**Notes on effective hole mass, band gap and effective electron mass in crystals that contain fluorine**

Table of effective hole mass, band gap and effective electron mass, calculated with PBE in SIESTA, covering 7 crystals that contain fluorine. Geometries: taken from a prior relaxation with PBEsol. Mean atomic masses were taken from the formulae and are not outputs of the runs.

| crystal | structure | hole mass (mₑ) | band gap (eV) | mean atomic mass (u) | electron mass (mₑ) |
|---|---|---|---|---|---|
| Sc4N3F3 | C2 | 2.47 | 1.9 | 28 | 1.9 |
| MgZnHF3 | Cmcm | 2.16 | 5.3 | 25 | 0.9 |
| AlTlF4 | I4/mcm | 1.33 | 4.2 | 51 | 0.5 |
| BaCdPF | P4/nmm | 0.47 | 1.2 | 75 | 0.3 |
| BaCdAsF | P4/nmm | 0.37 | 1.1 | 86 | 0.2 |
| BaCdSbF | P4/nmm | 0.32 | 0.4 | 98 | 0.2 |
| LiAlPF | P6_3mc | 0.29 | 1.7 | 21 | 0.1 |

In crystals whose effective hole mass is larger, the effective electron mass is mostly larger. Range of effective hole mass: from 0.29 mₑ for LiAlPF up to 2.47 mₑ for Sc4N3F3.